## Data for crystals that contain mercury: effective electron mass, volume per atom and minimum direct gap

The table below lists the effective electron mass, volume per atom and minimum direct gap of 12 crystals that contain mercury, as I calculated them with PBE+D3(BJ) in CP2K.

```
crystal,electron mass (mₑ),volume per atom (Å³),minimum direct gap (eV)
ZnHgI4 (P-4m2),0.235,38.4,1.50
HgPbTeSe (R3m),0.079,38.2,0.54
HgPbSe2 (P3m1),0.141,34.4,0.69
CdHgPCl (Pmm2),0.169,28.1,1.23
Cd3HgSe2S2 (Pmm2),0.043,27.1,0.31
CdHgCl4 (P-4m2),0.307,26.6,1.84
ZnHgCl4 (P-4m2),0.488,26.4,2.20
HgSO4 (F-43m),0.407,25.9,1.42
CaHgCl4 (P-4m2),0.361,25.8,1.73
MgHgS2 (P-4m2),0.146,24.4,1.09
ZnCd2HgS4 (P3m1),0.093,24.1,0.64
Ag2HgGeS4 (I-4),0.074,23.1,0.45
```

The minimum direct gap and the volume per atom do not appear to be related in any clear way here. Of the crystals listed, ZnHgI4 has the largest volume per atom (38.4 Å³) and Ag2HgGeS4 the smallest volume per atom (23.1 Å³). Averaged over the 3 crystals that contain selenium, the volume per atom is 33.2 Å³. For the rest it is 27.0 Å³.